**Density and mean nearest-neighbour distance across crystals of the Cu3Au type**

For 12 crystals of the Cu3Au type I calculated the density and mean nearest-neighbour distance with PBEsol, using SIESTA, and collected the results below. No calculation is behind the mean atomic mass. It is read off the formula.

\begin{tabular}{lrrr}
\hline
crystal & density (g/cm³) & mean nearest-neighbour distance (Å) & mean atomic mass (u) \\
\hline
La3Al & 6.14 & 3.49 & 111 \\
AuSn3 & 9.57 & 3.24 & 138 \\
TiZn3 & 7.15 & 2.72 & 61 \\
La3Pb & 8.15 & 3.56 & 156 \\
LaPb3 & 10.66 & 3.47 & 190 \\
Ni3Ge & 9.44 & 2.49 & 62 \\
YIn3 & 7.53 & 3.23 & 108 \\
LaGe3 & 6.98 & 3.11 & 89 \\
LaSn3 & 7.60 & 3.37 & 124 \\
YTl3 & 11.35 & 3.31 & 176 \\
Ni3Sb & 9.89 & 2.60 & 74 \\
Li3Ag & 3.36 & 2.82 & 32 \\
\hline
\end{tabular}

Of all the crystals here, Ni3Ge has the smallest mean nearest-neighbour distance, 2.49 Å, and La3Pb the largest, 3.56 Å. Mean atomic mass and mean nearest-neighbour distance tend to move together here. The crystals with a higher mean atomic mass mostly show a larger mean nearest-neighbour distance. Compare YTl3 and La3Al: YTl3 has a mean atomic mass of 176 u and La3Al one of 111 u, so YTl3 has the higher mean atomic mass. Its mean nearest-neighbour distance is smaller, though: 3.31 Å for YTl3, 3.49 Å for La3Al. Going down the group in LaGe3 3.11 Å, LaSn3 3.37 Å, LaPb3 3.47 Å, the mean nearest-neighbour distance rises at each step.